**Maximum atomic spin moments of crystals of four elements**

The values of maximum atomic spin moments in this table are calculated, not measured. They come from r2SCAN runs in VASP for 6 crystals of four elements. The geometries used here come from an earlier relaxation with PBE. Mean atomic masses are taken from the formulas.

| crystal | max. spin moment of an atom (μB) | mean atomic mass (u) |
|---|---|---|
| Al4CoNiCu2 (P4/mmm) | 0.8 | 44 |
| Li2VCrO4 (C2/m) | 2.8 | 23 |
| Na2CrInO4 (C2/m) | 2.9 | 35 |
| ScCrAu2O4 (P-3m1) | 3.0 | 69 |
| FeCo3Pt3Mo (P-4m2) | 3.2 | 114 |
| Mn3Co4WP4 (Pm) | 3.4 | 59 |

Where the mean atomic mass is higher, the maximum atomic spin moment is mostly larger too. Al4CoNiCu2 and Li2VCrO4 do not fit the tendency. The mean atomic mass is 44 u for Al4CoNiCu2 and 23 u for Li2VCrO4. The maximum atomic spin moment is 0.8 μB for Al4CoNiCu2 and 2.8 μB for Li2VCrO4, so the maximum atomic spin moment of Al4CoNiCu2 is smaller. Of all entries, Mn3Co4WP4 shows the largest maximum atomic spin moment (3.4 μB). The smallest maximum atomic spin moment belongs to Al4CoNiCu2 (0.8 μB).